## Crystals of space group P3m1: band gaps

Here are 7 crystals of space group P3m1 together with their band gaps. These values are calculated, not measured: the method is vdW-DF-cx, and the program is VASP. The structures used here were relaxed beforehand with rVV10. Note the difference in kind here: the mean atomic mass comes from the formula alone, not from the calculations.

\begin{tabular}{lrr}
\hline
crystal & mean atomic mass (u) & band gap (eV) \\
\hline
NbSnTe4 & 120.34 & 0.00 \\
Zr2SeS3 & 59.60 & 0.51 \\
ZrSnSeS3 & 64.18 & 0.51 \\
ReMo3Te4S4 & 92.73 & 0.00 \\
GaGe2BiSe5 & 90.98 & 0.18 \\
Hf2SeS3 & 88.69 & 0.62 \\
HfSnSeS3 & 78.73 & 0.56 \\
\hline
\end{tabular}

In most rows, the mean atomic mass is lower when the band gap is larger. This is a tendency rather than a strict rule. Compare Hf2SeS3 and Zr2SeS3. Hf2SeS3 has the larger band gap, 0.62 eV against 0.51 eV. But its mean atomic mass, 88.69 u, is higher than the 59.60 u of Zr2SeS3.